## Bulk modulus and maximum zone-centre phonon frequency without LO shift for crystals of three elements: calculated values

The table below lists bulk modulus and maximum zone-centre phonon frequency without LO shift for 10 crystals of three elements, all calculated with PET-OMAD-S in UPET 0.3.1.

```
crystal	structure	bulk modulus (GPa)	max. phonon at Γ, no LO shift (cm⁻¹)
LaNi2P2	I4/mmm	119.52	308
Nb3MoSi8	P2/m	167.10	343
Zr2Hf5N7	C2/m	259.20	565
AlIn6N7	I-4m2	138.91	624
GaIn6Sb7	R3m	43.17	200
Cs2IBr	P4/mmm	10.52	76
CaNi2Si2	I4/mmm	108.05	357
Al6Cu2Ru	I4/mmm	107.54	318
RuWSi2	Heusler	241.47	319
TaNbSi2	Amm2	172.96	415
```

Looking at the bulk modulus, Zr2Hf5N7 sits at the top with 259.20 GPa, while Cs2IBr is at the bottom with 10.52 GPa. The bulk modulus and the maximum zone-centre phonon frequency without LO shift tend to go up together: where the bulk modulus is higher, the maximum zone-centre phonon frequency without LO shift is mostly higher as well. The tendency does not hold for RuWSi2 compared with AlIn6N7. Although the bulk modulus of RuWSi2 is higher, at 241.47 GPa against 138.91 GPa, its maximum zone-centre phonon frequency without LO shift of 319 cm⁻¹ is lower than the 624 cm⁻¹ of AlIn6N7.